# Computed values of gap between filled and empty levels and defect formation energy for point defects in crystals that contain sulfur

The table below lists the gap between filled and empty levels and defect formation energy of 7 point defects in crystals that contain sulfur, all of which were calculated with PBE+D4 in CP2K.

| crystal | crystal structure | defect | gap between filled and empty levels (eV) | defect formation energy (eV) |
|---|---|---|---|---|
| Cd8Te6SeS | Pmm2 | Cd vacancy (next to 1 Se and 3 Te), cell of 31 atoms | 0.00 | 2.47 |
| Cd5HgTe3S3 | Pm | Cd vacancy (site 2 of 5), cell of 23 atoms | 0.35 | 2.28 |
| InSb3S6 | R3m | S vacancy (site 1 of 6), cell of 29 atoms | 0.32 | 1.53 |
| Cd2TeS | R3m | Te interstitial, cell of 29 atoms | 0.38 | 1.51 |
| RbLuS2 | R-3m | S interstitial, cell of 29 atoms | 2.32 | 1.32 |
| Cd4Te2SeS | R3m | S-on-Se antisite, cell of 32 atoms | 0.05 | −0.22 |
| Cd2SeS | P4/mmm | S-on-Se antisite, cell of 32 atoms | 0.00 | −0.37 |

- In this table, the defect formation energy and the gap between filled and empty levels do not seem to be related in any clear way.
- At 2.47 eV, the defect formation energy of the Cd vacancy in Cd8Te6SeS is the highest in the table, whereas the S-on-Se antisite in Cd2SeS has the lowest defect formation energy, with −0.37 eV.
- A mean defect formation energy of 0.63 eV is found for the 3 crystals that contain selenium, against 1.66 eV for all the others.

All defects considered here are neutral, and their energies refer to atoms exchanged with the pure elements.